Table of maximum shift of a host atom and defect formation energy for fluorine interstitials

This table gives maximum shift of a host atom and defect formation energy for 9 fluorine interstitials. None of these values are measured. They come from PET-MAD-S 1.6 calculations carried out in UPET.

| crystal | crystal structure | defect | max. shift of a host atom (Å) | defect formation energy (eV) |
|---|---|---|---|---|
| Si3Ge2C | P3m1 | F interstitial, cell of 25 atoms | 1.01 | -3.33 |
| GaN | wurtzite | F interstitial, +1% biaxial strain in the (0001) plane, cell of 37 atoms | 0.12 | 0.30 |
| Ga2InAs3 | P3m1 | F interstitial, cell of 25 atoms | 0.18 | -2.41 |
| ScAs | rock salt | F interstitial, cell of 33 atoms | 0.25 | -2.08 |
| TaC | zinc blende | F interstitial, cell of 33 atoms | 0.08 | -1.55 |
| Ge | R-3m | F interstitial, +2% biaxial strain in the (111) plane, cell of 33 atoms | 0.07 | -1.99 |
| Si4Ge3C | Amm2 | F interstitial, cell of 33 atoms | 0.92 | -3.72 |
| Ge4Te3S | Cm | F interstitial, cell of 33 atoms | 0.48 | -2.69 |
| AlGa4Sb4P | Cm | F interstitial, cell of 31 atoms | 0.45 | -3.06 |

The defect formation energy and the maximum shift of a host atom tend to move in opposite directions here: a higher defect formation energy usually comes with a smaller maximum shift of a host atom. The trend does not hold for the F interstitial in GaN and the F interstitial in Ge. The defect formation energy is 0.30 eV for the F interstitial in GaN and -1.99 eV for the F interstitial in Ge, while the maximum shift of a host atom is 0.12 Å and 0.07 Å respectively, so the maximum shift of a host atom of the F interstitial in GaN is larger. The 4 crystals that contain germanium have a mean defect formation energy of -2.93 eV, compared with -1.76 eV for the others. The defect energies given here are for neutral defects, with atoms exchanged with the pure elements.